Computed formation energy and volume per atom of crystals of space group Pmmm

For 6 crystals of space group Pmmm, the formation energy and volume per atom given here come from MACE-MPA-0 calculations run in MACE.

```
crystal    formation energy (eV/atom)  volume per atom (Å³)
Hf2TiVSi4                       -0.40                  15.5
ZrHf3S8                         -1.27                  20.1
Ba2Sn2SO5                       -1.95                  16.7
ZrSiO4                          -2.85                  10.8
TiSiO4                          -2.90                   9.4
HfSiO4                          -2.99                  10.5
```

As a rule, though not strictly, formation energies and volumes per atom rise together in this table. Compare Hf2TiVSi4 with ZrHf3S8: the formation energy is -0.40 eV/atom against -1.27 eV/atom, while the volume per atom is 15.5 Å³ against 20.1 Å³, so the volume per atom of Hf2TiVSi4 is smaller despite its higher formation energy. The formation energy ranges from -2.99 eV/atom for HfSiO4 to -0.40 eV/atom for Hf2TiVSi4. Going down the group in TiSiO4 -2.90 eV/atom, ZrSiO4 -2.85 eV/atom, HfSiO4 -2.99 eV/atom, the formation energy changes direction along the way. The mean formation energy is -1.55 eV/atom for the 3 crystals that contain hafnium and -2.57 eV/atom for all others.